Computed band gaps for a set of crystals of two elements

The table holds band gaps for 11 crystals of two elements. The values come from mTASK calculations run in VASP 6.6.1. Before these calculations, each structure was relaxed with r2SCAN. The formula alone determines the mean atomic mass given in the table.

| crystal | structure | band gap (eV) | mean atomic mass (u) |
|---|---|---|---|
| ZnTe | NiAs type | 0.0 | 96 |
| MoB2 | P6/mmm | 0.0 | 39 |
| Cu5Sn | R32 | 0.0 | 73 |
| InN | wurtzite | 0.4 | 64 |
| GaSb | zinc blende | 0.7 | 96 |
| CdS | rock salt | 1.4 | 72 |
| ZnO | wurtzite | 2.1 | 41 |
| TiO2 | I4_1/amd | 3.2 | 27 |
| ZnO2 | Pa-3 | 3.9 | 32 |
| SrO2 | I4/mmm | 5.1 | 40 |
| AlN | R3m | 5.5 | 20 |

Crystals with a higher mean atomic mass mostly have a smaller band gap. CdS and MoB2 do not fit. The mean atomic mass is higher for CdS (72 u against 39 u), while the band gap of CdS is larger (1.4 eV against 0.0 eV). The mean band gap is 3.6 eV among the 4 crystals that contain oxygen and 1.1 eV among the rest.